## Table of defect formation energy and outward shift of the neighbours for point defects in crystals that contain antimony

The table lists defect formation energy and outward shift of the neighbours for 10 point defects in crystals that contain antimony. All values are calculated with PET-OMat-S in UPET 0.3.1.

```
crystal      crystal structure                                                       defect  defect formation energy (eV)  mean outward shift of neighbours (Å)
GaIn2SbAs2                P3m1         In vacancy (next to 3 As and 1 Sb), cell of 23 atoms                         2.312                                -0.331
CrSb2                   I4/mcm                          Sb-on-Cr antisite, cell of 24 atoms                         1.913                                 0.142
BiSbTe3                      –  Te vacancy (next to 3 Bi and 3 Sb), sheet, cell of 19 atoms                         1.795                                -0.143
InBSbP                     R3m                                  P vacancy, cell of 27 atoms                         1.659                                 0.372
In3SbP2                   C222             In-on-P antisite (site 3 of 3), cell of 24 atoms                         1.540                                 0.196
Ga4Sb3As                  P3m1            As-on-Ga antisite (site 4 of 4), cell of 32 atoms                         1.266                                 0.078
Ga2In2SbP3                Cmm2                          Ga-on-Sb antisite, cell of 32 atoms                         1.119                                -0.138
In4SbAsP2                  R3m                          Sb-on-As antisite, cell of 32 atoms                         0.441                                 0.114
Ga2In2SbAs3                 Cm            Sb-on-As antisite (site 2 of 3), cell of 32 atoms                         0.380                                 0.133
Bi3SbTe6                     –     Sb-on-Bi antisite (site 3 of 3), sheet, cell of 20 atoms                         0.245                                -0.056
```

Here, knowing defect formation energy says little about outward shift of the neighbours. Of all entries, the In vacancy in GaIn2SbAs2 has the highest defect formation energy and the Sb-on-Bi antisite in Bi3SbTe6 the lowest defect formation energy, with 2.312 eV and 0.245 eV.